For each of 13 films that contain oxygen, we calculated the minimum direct gap and electron affinity with PBEsol, using Quantum ESPRESSO 7.5, and the results are collected in the table below.

| crystal | crystal structure | film | minimum direct gap (eV) | electron affinity (eV) |
|---|---|---|---|---|
| SnO2(101) | rutile | 8.0 Å | 0.8 | 6.47 |
| CaMgO2(10-10) | R-3m | 4.6 Å | 1.9 | 1.81 |
| Sb2O3(001) | Pccn | 8.1 Å | 2.1 | 3.66 |
| Li2NbSbO6(11-20) | R-3 | 5.1 Å | 2.6 | 4.07 |
| BaSrTiSnO6(100) | I-4 | 5.7 Å | 3.1 | 2.14 |
| AlInCu2O4(11-20) | R-3m | 6.1 Å | 0.4 | 4.27 |
| GaInO3(10-11) | R-3 | 8.6 Å | 1.3 | 5.22 |
| HfTiO4(110) | Pmc2_1 | 7.1 Å | 3.6 | 4.01 |
| LiInO2(110) | I4_1/amd | 9.2 Å | 1.7 | 3.79 |
| InAgGe2O6(11-20) | R-3 | 5.2 Å | 1.1 | 4.84 |
| Nb2SeCO2(100) | P2_1 | 10.9 Å | 0.7 | 5.85 |
| Al3GaO6(100) | – | 12 Å, Ga at the surface | 3.8 | 3.47 |
| Si7S2O12(0001) | – | 13 Å, S at the surface | 3.0 | 4.19 |

If you sort the table by minimum direct gap, you will find that a larger minimum direct gap generally means a smaller electron affinity. Not every pair follows this pattern. Compare HfTiO4(110) and CaMgO2(10-10): HfTiO4(110) has the larger minimum direct gap, 3.6 eV to 1.9 eV, and still its electron affinity, 4.01 eV, is larger than the 1.81 eV of CaMgO2(10-10). We see a further exception when Si7S2O12(0001) is compared with LiInO2(110). Here Si7S2O12(0001) has the larger minimum direct gap, 3.0 eV against 1.7 eV for LiInO2(110). Its electron affinity, however, is larger: 4.19 eV for Si7S2O12(0001) and 3.79 eV for LiInO2(110). Al3GaO6(100) stands out with the largest minimum direct gap in the table (3.8 eV), while the smallest minimum direct gap belongs to AlInCu2O4(11-20) (0.4 eV).